The table lists the formation energy and volume per atom of 14 crystals of space group Cm. All values were calculated with r2SCAN in VASP.

| crystal | formation energy (eV/atom) | volume per atom (Å³) |
|---|---|---|
| Ge5SnC6 | 0.4204 | 12.61 |
| Ir3Te2Se4 | -0.3874 | 21.05 |
| AlGaIn4Sb6 | -0.2301 | 33.13 |
| Ga2InAs3 | -0.4169 | 24.59 |
| AlGa4As5 | -0.4916 | 22.78 |
| PtW2Si3 | -0.0750 | 14.26 |
| Cd3TeSeS | -0.6828 | 29.65 |
| Si3Ge4Pb | 0.1565 | 23.48 |
| Ga5InN6 | -0.5527 | 12.08 |
| BeCd5SeS5 | -0.7985 | 23.87 |
| Si2Ge3Sn | 0.0626 | 23.56 |
| K2BrCl | -2.1472 | 33.52 |
| Ga5InSb5As | -0.2415 | 28.77 |
| Y2ScGaN4 | -1.5072 | 12.84 |

Compare the formation energy with the volume per atom. No clear pattern appears.